PBEsol calculations performed in VASP provide the volume per atom and density of the 9 crystals that contain tellurium collected here. No calculation is needed for the mean atomic mass, which follows from the composition given by the formula.

| crystal | mean atomic mass (u) | volume per atom (Å³) | density (g/cm³) |
|---|---|---|---|
| Ge4SnTeS4 (R3m) | 66.5 | 21.5 | 5.1 |
| Bi2TeSe2 (I-4m2) | 140.7 | 35.5 | 6.6 |
| SbTe (rock salt) | 124.7 | 30.3 | 6.8 |
| Y2Pd2SiTe (R3m) | 91.1 | 21.9 | 6.9 |
| SnPb4TeS4 (R3m) | 120.3 | 26.7 | 7.5 |
| ZnNiTe2 (P-3m1) | 94.8 | 20.1 | 7.8 |
| NiTe2 (CdI2 type) | 104.6 | 21.8 | 8.0 |
| PbTe (Cmcm) | 167.4 | 34.0 | 8.2 |
| MoTe2 (Pnnm) | 117.0 | 23.1 | 8.4 |

A larger volume per atom is, for most entries, accompanied by a higher mean atomic mass. The trend does not hold for Ge4SnTeS4 and ZnNiTe2. Although the volume per atom of Ge4SnTeS4, 21.5 Å³, is larger than that of ZnNiTe2, 20.1 Å³, the mean atomic mass of Ge4SnTeS4 (66.5 u) is lower than that of ZnNiTe2 (94.8 u). The largest volume per atom in the table belongs to Bi2TeSe2 (35.5 Å³), the smallest volume per atom to ZnNiTe2 (20.1 Å³).